The change in volume per atom and distance to the site's neighbours of gold-doped crystals that contain tantalum from calculation

The table below lists the change in volume per atom and distance to the site's neighbours of 6 gold-doped crystals that contain tantalum, all calculated with PBEsol in VASP.

```
crystal   crystal structure                      defect  change in volume (%)  mean distance to neighbours (Å)
Ta                      bcc  Au-doped, cell of 32 atoms                  -0.3                           2.8667
TaAlFe2             Heusler  Au-doped, cell of 32 atoms                   2.4                           2.6363
TaCo2           cubic Laves  Au-doped, cell of 24 atoms                   2.6                           2.4645
TaCo4Mo               F-43m  Au-doped, cell of 24 atoms                   3.0                           2.4539
TaAlNiAg              F-43m  Au-doped, cell of 32 atoms                   1.6                           2.7844
TaRuWMo               F-43m  Au-doped, cell of 32 atoms                   0.8                           2.7816
```

If you sort the table by distance to the site's neighbours, you will find that a larger distance to the site's neighbours generally means a smaller change in volume per atom. One exception is worth pointing out: Au-doped TaAlNiAg has a larger distance to the site's neighbours than Au-doped TaRuWMo (2.7844 Å against 2.7816 Å), but its change in volume per atom is larger, 1.6 % compared with 0.8 %.